# Crystals of four elements and their calculated mean nearest-neighbour distance and Poisson's ratio

We consider 13 crystals of four elements. Their mean nearest-neighbour distance and Poisson's ratio were calculated at the PBEsol level with VASP and are listed in the table.

\begin{tabular}{lrrr}
\hline
crystal & structure & mean nearest-neighbour distance (Å) & Poisson's ratio \\
\hline
CdPb3Se2S2 & I4/mmm & 2.8658 & 0.29 \\
MgTiGaIr & F-43m & 2.6752 & 0.33 \\
Ba4Sr2H3N3 & C2/m & 2.6483 & 0.25 \\
Zr3Al3Cu2Rh & P-62m & 2.5900 & 0.29 \\
PdPt3Te3Se5 & R3 & 2.5809 & 0.37 \\
Cd5TeSeS3 & R3m & 2.5713 & 0.37 \\
HfNiRuSi2 & I-4m2 & 2.4220 & 0.30 \\
YScIn2N4 & R3m & 2.3099 & 0.25 \\
HfTiSi2S8 & I-4m2 & 2.1922 & 0.29 \\
Be3CdSeS3 & P3m1 & 2.1416 & 0.28 \\
SrCa3Zn2N4 & Amm2 & 2.0559 & 0.28 \\
Zr2Si3GeN8 & R3m & 1.9160 & 0.31 \\
MgV2ZnO6 & Amm2 & 1.8189 & 0.38 \\
\hline
\end{tabular}

For these crystals, knowing the Poisson's ratio says little about the mean nearest-neighbour distance. The 4 crystals that contain nitrogen have a mean Poisson's ratio of 0.27, the others one of 0.32.

Calculations of this kind do not show whether all of these crystals can be made, and some of them exist only on paper.